This table lists 16 films that contain aluminium. For each one it gives the electron affinity and minimum direct gap. All values were calculated with PBE in GPAW 26.7.0. The structures weren't relaxed with the same method. That was done beforehand with PBEsol.

| crystal | crystal structure | film | electron affinity (eV) | minimum direct gap (eV) |
|---|---|---|---|---|
| Al4GaAs5(100) | Imm2 | 6.0 Å | 5.023 | 0.6 |
| AlCuTe2(110) | I-42d | 6.4 Å | 4.667 | 0.3 |
| AlGaInN3(001) | P2_1 | 9.8 Å | 4.446 | 1.7 |
| Al3SbAs2(11-20) | P3m1 | 8.3 Å | 4.230 | 1.1 |
| InAlN2(11-20) | R3m | 9.9 Å | 4.222 | 1.1 |
| AlIn5As6(010) | Cm | 12.7 Å | 4.130 | 0.8 |
| Al3GaP4(010) | Cm | 9.6 Å | 3.967 | 1.9 |
| Al2Ga4Sb3As3(010) | Cm | 12.5 Å | 3.926 | 0.7 |
| AlGaSbAs(11-20) | P3m1 | 4.2 Å | 3.725 | 1.6 |
| Al2GaInP4(11-20) | P3m1 | 3.9 Å | 3.607 | 2.2 |
| Al3SbAsP(010) | Cm | 4.1 Å | 3.546 | 2.0 |
| ScAlO3(11-20) | R3c | 5.1 Å | 2.893 | 3.6 |
| AlGaO3(0001) | R-3 | 8.8 Å | 2.836 | 3.8 |
| AlHO2(001) | Pa-3 | 9.5 Å | 2.646 | 4.3 |
| AlN(001) | rock salt | 16.2 Å | 1.356 | 3.4 |
| ScAl3O6(0001) | – | 9 Å, Sc at the surface | 1.132 | 1.8 |

- Which crystal has the largest minimum direct gap? That's AlHO2(001), at 4.3 eV. The smallest belongs to AlCuTe2(110), at 0.3 eV.
- Put the minimum direct gap next to the electron affinity. Mostly, when one goes up, the other goes down.
- Here's an exception. The minimum direct gap of AlGaInN3(001), 1.7 eV, is larger than the 0.7 eV of Al2Ga4Sb3As3(010). Even so, the electron affinity of AlGaInN3(001) is larger: 4.446 eV, where Al2Ga4Sb3As3(010) has 3.926 eV.
- Average the minimum direct gap over the 4 crystals that contain oxygen. You get 3.4 eV. Over the rest, 1.4 eV.